### Computed minimum direct gaps for a set of crystals that contain sulfur

Calculations with LDA in GPAW gave the minimum direct gaps of the 8 crystals that contain sulfur shown below. All structures had been relaxed with r2SCAN before these calculations. The mean atomic mass is not a computed result. It follows from the chemical formula.

| crystal | structure | mean atomic mass (u) | minimum direct gap (eV) |
|---|---|---|---|
| K6ZnS4 | P6_3mc | 39 | 1.8 |
| SnSeS | I2_12_12_1 | 77 | 1.4 |
| ZnPb3Se2S2 | Cm | 114 | 1.3 |
| AlCuS2 | P6_3/mmc | 39 | 2.2 |
| Y4S3O3 | P2/m | 50 | 0.8 |
| Pb2SeS | C2/m | 131 | 0.3 |
| Hg2Pb6Se5S3 | Pm | 133 | 0.8 |
| Zn3CdS4 | Pmm2 | 55 | 1.5 |

Where the mean atomic mass is higher, the minimum direct gap is mostly smaller. An exception is SnSeS. With a higher mean atomic mass than Y4S3O3 (77 u and 50 u), it has the larger minimum direct gap (1.4 eV and 0.8 eV). Averaged over the 3 crystals that contain lead, the minimum direct gap is 0.8 eV. The remaining crystals average 1.5 eV.